Values of band gaps for 17 crystals that contain lead are given below. They were computed with GPAW using RPBE. The calculations use structures previously relaxed with PBE. Unlike the other columns, mean atomic mass does not come from the calculations but from the formula.

```
crystal               mean atomic mass (u)  band gap (eV)
Ba3HfPb2O9 (P4/mmm)                     77          0.000
Ta2ZnPb (Pmmm)                         159          0.000
Ge2Pb5C3 (P3m1)                        122          0.000
LaOs3Pb2 (P6/mmm)                      187          0.000
LaRu3Pb2 (P6/mmm)                      143          0.000
LiPbN (P4_2/mmc)                        76          0.000
SnPbTe2 (P4/mmm)                       145          0.160
Ca2PbP2 (P-4m2)                         70          0.269
SiPbC2 (R3m)                            65          0.587
Pb3TeSeS (Cm)                          143          0.600
Cs2Pb2Br3Cl3 (P-4m2)                   103          2.032
HfTi2Pb3O9 (Pmm2)                       69          2.179
ZrTi2Pb3O9 (Pmm2)                       64          2.223
ZrTiPb2O6 (Pmm2)                        65          2.397
CaPb2Cl6 (I4/mmm)                       74          2.541
CaHfTiPbO6 (I-4)                        57          2.631
SrZr2PbO6 (Amm2)                        57          3.568
```

Mean band gap: 2.729 eV for the 3 crystals that contain zirconium, 0.786 eV for the rest. Crystals with a larger band gap tend to have a lower mean atomic mass. One exception: band gap is 0.600 eV for Pb3TeSeS and 0.000 eV for LiPbN, while mean atomic mass is 143 u for Pb3TeSeS and 76 u for LiPbN, so the mean atomic mass of Pb3TeSeS is higher despite its larger band gap. Likewise, SnPbTe2 (band gap 0.160 eV, mean atomic mass 145 u) and Ba3HfPb2O9 (band gap 0.000 eV, mean atomic mass 77 u) do not follow the tendency: SnPbTe2 has the larger band gap, but its mean atomic mass is higher.